A table of 17 films with (100) faces is given below, with the density of states near the Fermi level and maximum atomic spin moment of each. These quantities were computed with r2SCAN, and the unnamed code was used for the calculations. For the relaxation of the crystal structures, which was done before these calculations, PBE had been used.

```
crystal,crystal structure,film,DOS within 0.2 eV of the Fermi level (states/eV per atom),max. spin moment of an atom (μB)
BaSrCuO3(100),Pmmn,7.4 Å,0.20,0.145
TiNbO4(100),I-4m2,5.9 Å,0.19,0.210
LiLaVO4(100),P4/nmm,5.7 Å,0.24,0.770
TiVO4(100),Pmn2_1,8.7 Å,0.16,0.915
VO2(100),–,"9 Å, O at the surface",0.33,1.139
V2SO3(100),–,"9 Å, S at the surface",0.28,1.170
TiFeB2(100),Pmn2_1,7.5 Å,0.50,1.995
Co2Cu(100),I4/mmm,6.4 Å,0.73,2.072
Fe7Os2C3(100),–,"8 Å, Os at the surface",0.69,2.922
FeNi(100),C2/m,12.4 Å,0.84,3.107
Fe2CoNi(100),Imm2,3.7 Å,0.67,3.143
FeCo(100),Cmmm,5.6 Å,0.61,3.158
Fe2Co5(100),C2/m,11.8 Å,0.72,3.161
Mn2SiGe(100),P2_1,13.8 Å,0.44,3.213
NbMnGe2Pb2(100),–,"8 Å, Pb at the surface",0.73,3.379
Mn2AlAs(100),P2_1,14.1 Å,0.51,3.414
TaMn(100),Cmmm,11.1 Å,0.96,3.861
```

When the crystals are compared in pairs, the one with the larger maximum atomic spin moment usually also has the higher density of states near the Fermi level. The trend does not hold everywhere. Compared with Co2Cu(100), Mn2SiGe(100) has a larger maximum atomic spin moment (3.213 μB against 2.072 μB), but its density of states near the Fermi level is lower (0.44 states/eV per atom against 0.73 states/eV per atom). The 6 crystals that contain oxygen have a mean density of states near the Fermi level of 0.23 states/eV per atom. For the others, a mean of 0.67 states/eV per atom is found. The highest density of states near the Fermi level in the table is found for TaMn(100) (0.96 states/eV per atom), and the lowest density of states near the Fermi level for TiVO4(100) (0.16 states/eV per atom).